The density of states near the Fermi level and Fermi velocity in the following table were computed in Quantum ESPRESSO 7.5 with PBEsol, for 11 crystals that contain gold. The mean atomic mass in the table is not a result of the calculations. It follows directly from the formula.

<table>
<tr><th>crystal</th><th>mean atomic mass (u)</th><th>DOS within 0.2 eV of the Fermi level (states/eV per atom)</th><th>mean Fermi velocity (×10⁵ m/s)</th></tr>
<tr><td>AgAu3 (C2/m)</td><td>174.7</td><td>0.3</td><td>11.959</td></tr>
<tr><td>Li2InAu (F-43m)</td><td>81.4</td><td>0.3</td><td>10.671</td></tr>
<tr><td>AlAgAu (R3m)</td><td>110.6</td><td>0.3</td><td>10.495</td></tr>
<tr><td>In2CuAu (P-3m1)</td><td>122.5</td><td>0.4</td><td>10.227</td></tr>
<tr><td>Ag2AuSn (P-6m2)</td><td>132.9</td><td>0.4</td><td>9.627</td></tr>
<tr><td>AlCu2Au (Pmmm)</td><td>87.8</td><td>0.3</td><td>9.467</td></tr>
<tr><td>AuSbSeS (Amm2)</td><td>107.4</td><td>0.2</td><td>8.112</td></tr>
<tr><td>In2AgAu (P3m1)</td><td>133.6</td><td>0.4</td><td>8.047</td></tr>
<tr><td>AuPd (WC type)</td><td>151.7</td><td>0.6</td><td>5.501</td></tr>
<tr><td>AuSbAsBr (R3m)</td><td>118.4</td><td>0.6</td><td>5.303</td></tr>
<tr><td>FeAuPt2 (P4/mmm)</td><td>160.7</td><td>1.0</td><td>2.964</td></tr>
</table>

As a rule, a higher Fermi velocity goes with a lower density of states near the Fermi level in this table, with some exceptions. This does not hold for In2CuAu and AuSbSeS. Although In2CuAu has a higher Fermi velocity, 10.227 ×10⁵ m/s against 8.112 ×10⁵ m/s, its density of states near the Fermi level of 0.4 states/eV per atom is higher than the 0.2 states/eV per atom of AuSbSeS. Taking the 4 crystals that contain silver on their own, their Fermi velocity averages 10.032 ×10⁵ m/s, against 7.464 ×10⁵ m/s for the rest.